### Minimum direct gaps of crystals that contain indium

The values in the following table, the minimum direct gaps of 6 crystals that contain indium, were obtained from RPBE calculations in GPAW 26.7.0. The calculations use crystal structures that had already been relaxed with another method, PBE. The mean atomic mass in the table is not a result of the calculations but follows directly from the formula.

| crystal | minimum direct gap (eV) | mean atomic mass (u) |
|---|---|---|
| In5AsP4 (Imm2) | 0.314 | 77 |
| GaInP2 (R3m) | 0.671 | 62 |
| AlIn5N6 (P31m) | 0.227 | 57 |
| GaInO3 (R3c) | 1.652 | 47 |
| AlIn2Cu3O6 (C2/m) | 1.209 | 45 |
| Sc3InO6 (R3) | 3.971 | 35 |

Of the crystals in the table, Sc3InO6 has the largest minimum direct gap, at 3.971 eV, while AlIn5N6 has the smallest, at 0.227 eV. The minimum direct gap and the mean atomic mass largely run against each other: a larger minimum direct gap usually comes with a lower mean atomic mass. Not every pair fits, however. Compared with AlIn5N6, In5AsP4 has the larger minimum direct gap, 0.314 eV against 0.227 eV, and still its mean atomic mass of 77 u is higher than the 57 u of AlIn5N6.